The Fermi velocity and density of states near the Fermi level of 12 crystals of three elements appear in the table that follows. They come from calculations with r2SCAN, carried out in GPAW 26.7.0. Before these calculations were made, each structure was relaxed using PBEsol. The mean atomic mass is simply worked out from the formula, and so stands apart from the calculated values.

| crystal | mean atomic mass (u) | mean Fermi velocity (×10⁵ m/s) | DOS within 0.2 eV of the Fermi level (states/eV per atom) |
|---|---|---|---|
| Li2CuSb (Heusler) | 49.80 | 6.34 | 0.296 |
| CaAlSi (P-6m2) | 31.72 | 7.10 | 0.305 |
| Ta2AlGa (Pmmm) | 114.65 | 6.27 | 0.347 |
| Al2CuAg (P-3m1) | 56.34 | 10.42 | 0.365 |
| ScZn2Ni (Heusler) | 58.60 | 5.45 | 0.423 |
| NiTeSe (P3m1) | 88.42 | 5.56 | 0.436 |
| WMoC (R3m) | 97.27 | 6.04 | 0.460 |
| InAuSb2 (P3m1) | 138.83 | 6.73 | 0.509 |
| TaVH (Cm) | 77.63 | 4.64 | 0.594 |
| V2PSe (P-6m2) | 52.96 | 3.09 | 0.643 |
| NbAlCu2 (Heusler) | 61.75 | 3.21 | 0.659 |
| MnFeNi (P3m1) | 56.49 | 3.03 | 1.141 |

As a general tendency, where the Fermi velocity is higher, the density of states near the Fermi level is lower. This does not hold for every pair. Although the Fermi velocity of Al2CuAg (10.42 ×10⁵ m/s) is higher than that of Li2CuSb (6.34 ×10⁵ m/s), the density of states near the Fermi level of Al2CuAg is higher: 0.365 states/eV per atom against 0.296 states/eV per atom.